For this exercise we computed the work function and mean nearest-neighbour distance of 12 sheets that contain sulfur with PBE, using SIESTA 5.4.2, and collected the results in the following table.

\begin{tabular}{lrr}
\hline
crystal & work function (eV) & mean nearest-neighbour distance (Å) \\
\hline
NbSnSe2S2 & 5.6 & 2.585 \\
TaSnSe2S2 & 5.5 & 2.579 \\
Nb2Se3S & 5.6 & 2.552 \\
VSnSe2S2 & 5.8 & 2.508 \\
Nb5S8 & 5.9 & 2.481 \\
Ti4SeS7 & 5.6 & 2.442 \\
NbWS4 & 5.9 & 2.441 \\
ReMoS4 & 4.4 & 2.406 \\
Ta2NiS5 & 5.4 & 2.360 \\
NbCoS4 & 5.2 & 2.346 \\
CoSBr & 5.7 & 2.306 \\
V2NiS5 & 5.6 & 2.281 \\
\hline
\end{tabular}

The mean nearest-neighbour distance and the work function do not appear to be related in any clear way for these crystals. The mean nearest-neighbour distance ranges from 2.281 Å for V2NiS5 up to 2.585 Å for NbSnSe2S2.